Here are 8 crystals that contain copper with their mean nearest-neighbour distance, density of states near the Fermi level, density and formation energy, all calculated with LDA in GPAW 26.7.0.

| crystal | mean nearest-neighbour distance (Å) | DOS within 0.2 eV of the Fermi level (states/eV per atom) | density (g/cm³) | formation energy (eV/atom) |
|---|---|---|---|---|
| LuCu4Pt (F-43m) | 2.5442 | 0.6 | 13.035 | −0.4191 |
| CuS (zinc blende) | 2.2004 | 0.8 | 4.839 | −0.3069 |
| TlCu2Se2 (I4/mmm) | 2.5886 | 0.4 | 8.402 | −0.2178 |
| MgZnCu (Imma) | 2.5906 | 0.2 | 6.030 | −0.2175 |
| AlCu3 (P4/mmm) | 2.5257 | 0.3 | 7.771 | −0.1986 |
| In5Ni4Cu (P4/m) | 2.6349 | 0.3 | 9.950 | −0.1260 |
| Al5Cu (Pmmm) | 2.6870 | 0.3 | 3.700 | −0.0276 |
| Cu3SbTe4 (P-43m) | 2.6621 | 0.5 | 7.421 | 0.0513 |

On the whole, the formation energy rises with the mean nearest-neighbour distance: where the mean nearest-neighbour distance is larger, the formation energy tends to be higher too. Against this tendency, TlCu2Se2 has a larger mean nearest-neighbour distance than AlCu3 (2.5886 Å against 2.5257 Å) and yet a lower formation energy (−0.2178 eV/atom against −0.1986 eV/atom). Of all the crystals here, Al5Cu comes out with the largest mean nearest-neighbour distance (2.6870 Å), while CuS has the smallest (2.2004 Å). Compare LuCu4Pt and AlCu3. Their mean nearest-neighbour distance is nearly equal, 2.5442 Å against 2.5257 Å, yet the formation energy is −0.4191 eV/atom for the one and −0.1986 eV/atom for the other.